Comparing volume per atom and band gap across crystals that contain phosphorus

This table gives calculated volume per atom and band gap for 13 crystals that contain phosphorus. All values come from WC calculations that we run in SIESTA.

```
crystal	structure	volume per atom (Å³)	band gap (eV)
In4Sb3P	Amm2	32.7	0.00
AlSb6As3P4	R3m	29.8	0.00
GaIn2SbP2	P3m1	26.9	0.00
AlInAsP	Pmm2	24.3	1.10
Na3P	P6_3/mmc	23.4	0.46
AlInP2	Pmn2_1	23.1	1.31
AlGaIn2P4	Pm	23.1	1.22
CuPTe2	R-3m	21.4	0.00
In2PN	P3m1	20.6	0.00
ScP	rock salt	18.2	0.00
Al2GaP2N	P3m1	17.1	0.00
YRu2P2	I4/mmm	15.4	0.00
ScNi6AsP3	P-6m2	12.2	0.00
```

The band gap does not follow the volume per atom in any clear way here. Of all the crystals here, In4Sb3P shows the largest volume per atom, at 32.7 Å³, while ScNi6AsP3 shows the smallest volume per atom, at 12.2 Å³.

Taking the 3 crystals that contain antimony as one group, we obtain a mean volume per atom of 29.8 Å³. The other crystals give 19.9 Å³. Na3P and AlInP2 have nearly the same volume per atom (23.4 Å³ and 23.1 Å³), but their band gaps differ clearly (0.46 eV and 1.31 eV).